The table lists the surface energy relative to the bulk and H2 and ionisation energy of 8 films that contain germanium, calculated with r2SCAN in VASP.

| crystal | crystal structure | film | surface energy against bulk and H2 (J/m²) | ionisation energy (eV) |
|---|---|---|---|---|
| GeSn(001) | Pmma | 6.2 Å, H-capped | 0.85 | 5.078 |
| SiGe2Sn(110) | I-42d | 6.3 Å, H-capped | 0.33 | 4.809 |
| SiGe3(100) | C2/m | 13.0 Å, H-capped | 0.30 | 4.589 |
| Si2Ge3Sn(100) | I-4m2 | 8.1 Å, H-capped | 0.26 | 4.474 |
| SiGe2(001) | C2/c | 16.2 Å, H-capped | 0.22 | 4.575 |
| SiGe(10-10) | P6_3mc | 10.2 Å, H-capped | 0.21 | 4.541 |
| Si2GeSn(11-20) | P3m1 | 4.1 Å, H-capped | 0.21 | 5.635 |
| Si3GeSn2(11-20) | P3m1 | 8.2 Å, H-capped | 0.00 | 4.639 |

Of all entries, Si2GeSn(11-20) has the highest ionisation energy, at 5.635 eV, and Si2Ge3Sn(100) the lowest ionisation energy, at 4.474 eV. No clear trend connects ionisation energy with surface energy relative to the bulk and H2 in this set. For the 5 crystals that contain tin, the mean ionisation energy comes to 4.927 eV. The other crystals average 4.568 eV.